### The maximum gap near the Fermi level, defect formation energy and outward shift of the neighbours of nitrogen vacancies

The table below lists the maximum gap near the Fermi level, defect formation energy and outward shift of the neighbours of 13 nitrogen vacancies, all calculated with PBEsol in VASP 6.6.1.

```
crystal     crystal structure                                                     defect  max. gap near the Fermi level (eV)  defect formation energy (eV)  mean outward shift of neighbours (Å)
MgSnN2                    R3m        N vacancy (next to 3 Mg and 1 Sn), cell of 27 atoms                               0.730                          0.77                                  0.13
Si2GeSn3N8               Imm2  N vacancy (next to 1 Ge, 1 Si and 2 Sn), cell of 27 atoms                               0.428                          1.81                                  0.00
Sc3InN4                  Cmmm        N vacancy (next to 2 In and 4 Sc), cell of 31 atoms                               0.334                          2.43                                  0.04
AlGa2P2N                 Imm2                                N vacancy, cell of 29 atoms                               0.286                          2.48                                  0.11
ScInN2                   Pmm2                  N vacancy (site 2 of 6), cell of 23 atoms                               0.865                          2.99                                  0.05
YSc2In2N5                  Cm   N vacancy (next to 1 In, 3 Sc and 2 Y), cell of 29 atoms                               0.433                          3.33                                  0.06
AlGa5N6                    Cm                  N vacancy (site 6 of 6), cell of 23 atoms                               1.894                          3.71                                 -0.07
ZnSiN2                   R-3m                                N vacancy, cell of 27 atoms                               2.042                          3.83                                  0.10
SrSiN2                 P2_1/c                  N vacancy (3-fold site), cell of 31 atoms                               2.031                          4.42                                 -0.20
Al2Ga3InN6                 Cm        N vacancy (next to 2 Al and 2 Ga), cell of 35 atoms                               1.827                          4.51                                 -0.01
Al2GaInN4                  Pm        N vacancy (next to 3 Al and 1 Ga), cell of 31 atoms                               2.087                          5.21                                  0.06
MgSiN2                  I-42d                                N vacancy, cell of 31 atoms                               1.887                          5.45                                  0.03
AlN               zinc blende                                N vacancy, cell of 31 atoms                               2.648                          5.88                                  0.02
```

The maximum gap near the Fermi level and the defect formation energy move together for most of these crystals, a larger maximum gap near the Fermi level generally coming with a higher defect formation energy. The trend is not without exceptions. The maximum gap near the Fermi level of the N vacancy in MgSnN2 is larger than that of the N vacancy in AlGa2P2N, 0.730 eV compared with 0.286 eV, but the defect formation energy of the N vacancy in MgSnN2 is lower: 0.77 eV against 2.48 eV. The same thing happens with the N vacancy in ZnSiN2 and the N vacancy in MgSiN2, whose maximum gaps near the Fermi level are 2.042 eV and 1.887 eV respectively. Despite the larger maximum gap near the Fermi level, the N vacancy in ZnSiN2 ends up with a defect formation energy of 3.83 eV, which is lower than the 5.45 eV of the N vacancy in MgSiN2. The N vacancy in AlN has the highest defect formation energy in the table, 5.88 eV, and the N vacancy in MgSnN2 the lowest defect formation energy, 0.77 eV.